Here are 12 crystals of two elements with their density, transverse speed of sound, Grüneisen parameter and maximum zone-centre phonon frequency without LO shift, calculated with PET-OMAD-S using UPET 0.3.1.

\begin{tabular}{lrrrr}
\hline
crystal & density (g/cm³) & transverse speed of sound (km/s) & Grüneisen parameter at 300 K & max. phonon at Γ, no LO shift (cm⁻¹) \\
\hline
SiGe (Pmma) & 3.9 & 3.4 & 0.50 & 477 \\
MoP (I4\_1md) & 7.4 & 3.5 & 1.59 & 409 \\
Ti3Hg (Pm-3n) & 8.5 & 2.9 & 1.60 & 294 \\
V2Ga (I4/mmm) & 7.0 & 3.0 & 1.50 & 265 \\
CaPd2 (cubic Laves) & 7.6 & 2.3 & 1.87 & 258 \\
Cu2As (P4/nmm) & 8.1 & 1.9 & 2.15 & 234 \\
WMo (P4/nmm) & 15.0 & 2.7 & 1.74 & 233 \\
NbPt (Pmma) & 15.0 & 2.6 & 2.24 & 208 \\
InPd3 (Cu3Au type) & 11.5 & 1.9 & 2.65 & 201 \\
NaI (rock salt) & 3.8 & 1.5 & 1.69 & 113 \\
BaPb (Cmcm) & 7.1 & 1.3 & 1.74 & 103 \\
SnSb (rock salt) & 7.1 & 2.0 & 2.15 & 83 \\
\hline
\end{tabular}

MoP has the highest transverse speed of sound in the table, at 3.5 km/s, and BaPb the lowest, at 1.3 km/s. Where the transverse speed of sound is higher, the maximum zone-centre phonon frequency without LO shift tends to be higher too. WMo doesn't follow this. Its transverse speed of sound is higher than that of CaPd2 (2.7 km/s against 2.3 km/s), yet its maximum zone-centre phonon frequency without LO shift, 233 cm⁻¹, is lower than the 258 cm⁻¹ of CaPd2. The same goes for NbPt compared with Cu2As. Its transverse speed of sound is higher, 2.6 km/s versus 1.9 km/s, but its maximum zone-centre phonon frequency without LO shift, at 208 cm⁻¹, is lower than the 234 cm⁻¹ of Cu2As.